# Density, transverse speed of sound and shear modulus of crystals that contain nitrogen

For 8 crystals that contain nitrogen, we calculated the density, transverse speed of sound and shear modulus with LDA, using CP2K. The results are collected in the table below.

| crystal | density (g/cm³) | transverse speed of sound (km/s) | shear modulus (GPa) |
|---|---|---|---|
| BN (zinc blende) | 3.6 | 10.6 | 405.3 |
| Si3N4 (Fd-3m) | 4.1 | 8.1 | 268.2 |
| AlN (zinc blende) | 3.3 | 6.2 | 128.1 |
| GaN (zinc blende) | 6.2 | 4.2 | 110.0 |
| ScAl3N4 (P-43m) | 3.4 | 5.0 | 83.6 |
| InN (zinc blende) | 7.0 | 2.8 | 55.3 |
| ScN (zinc blende) | 3.5 | 3.6 | 45.8 |
| Cu3N (ReO3 type) | 6.4 | 2.6 | 43.5 |

The shear modulus and the transverse speed of sound broadly rise together: a higher shear modulus usually goes with a higher transverse speed of sound. Compared with ScAl3N4, GaN has a higher shear modulus (110.0 GPa versus 83.6 GPa) but a transverse speed of sound that is lower (4.2 km/s versus 5.0 km/s), contrary to the general tendency. The transverse speed of sound falls steadily through the series BN 10.6 km/s, AlN 6.2 km/s, GaN 4.2 km/s, InN 2.8 km/s, in which one element moves down its group.